Crystals of four elements: band gap and effective electron mass

Here are calculated band gap and effective electron mass for 6 crystals of four elements. The calculations were done with PBE in CP2K 2026.2. The crystal structures were relaxed with r2SCAN+D3(BJ) before these calculations. I took the mean atomic mass straight from the formula, not from the calculations.

| crystal | structure | band gap (eV) | electron mass (mₑ) | mean atomic mass (u) |
|---|---|---|---|---|
| CdMoTeO6 | P-42_1m | 3.14 | 1.54 | 48.0 |
| NaHf2HO5 | Cm | 3.01 | 0.62 | 51.2 |
| NaZr2HO5 | Cm | 2.79 | 1.30 | 31.8 |
| HfSn2SeS5 | P3m1 | 0.75 | 0.49 | 72.8 |
| ZrSn2SeS5 | P3m1 | 0.70 | 0.61 | 63.1 |
| WMoTe2Se2 | P-6m2 | 0.38 | 0.65 | 115.5 |

Sorting by band gap puts the crystals roughly, but not exactly, in order of falling mean atomic mass. CdMoTeO6 does not fit the trend. Compared with NaZr2HO5, its band gap is larger (3.14 eV against 2.79 eV), while its mean atomic mass is higher (48.0 u against 31.8 u). Mean band gap: 0.61 eV for the 3 crystals that contain selenium, 2.98 eV for all others.